Calculated formation energy and lattice parameter a for crystals of space group Im-3m

The table lists the formation energy and lattice parameter a of 6 crystals of space group Im-3m. All values were calculated with LDA in ABINIT.

```
crystal   formation energy (eV/atom)  a (Å)
Mg4TlAg3                       -0.20   6.62
Y4CuIr3                        -0.66   6.72
Li3ScPd4                       -0.59   5.99
RuOs3Si4                       -0.47   5.82
Ru3OsSi4                       -0.63   5.80
LiSc3Pd4                       -0.80   6.33
```

There is no clear link between the formation energy and the lattice parameter a in these data. The largest lattice parameter a belongs to Y4CuIr3, at 6.72 Å. The smallest lattice parameter a belongs to Ru3OsSi4, at 5.80 Å.